Table of band gaps for crystals of space group C2/m

The table lists the band gaps of 10 crystals of space group C2/m, calculated with optB88-vdW in VASP 6.6.1. Structure relaxation had been done separately with PBE+D3(BJ). The mean atomic mass is fixed by the formula of each crystal.

```
crystal    band gap (eV)  mean atomic mass (u)
PtSnSe2S2          0.000                  89.3
ZrHfS4             0.730                  66.3
PtSnSe4            0.000                 104.9
As2Se3             0.522                  77.4
Mo2SeS3            0.687                  61.2
HfVS4              0.000                  59.6
VPtS4              0.000                  62.4
WMoS4              0.808                  68.0
InBiSe3            0.438                 112.1
HfTaSe4            0.000                 112.6
```

No clear trend links the mean atomic mass to the band gap here. The mean atomic mass is almost equal for InBiSe3 and HfTaSe4, at 112.1 u and 112.6 u. Their band gaps differ clearly, at 0.438 eV and 0.000 eV.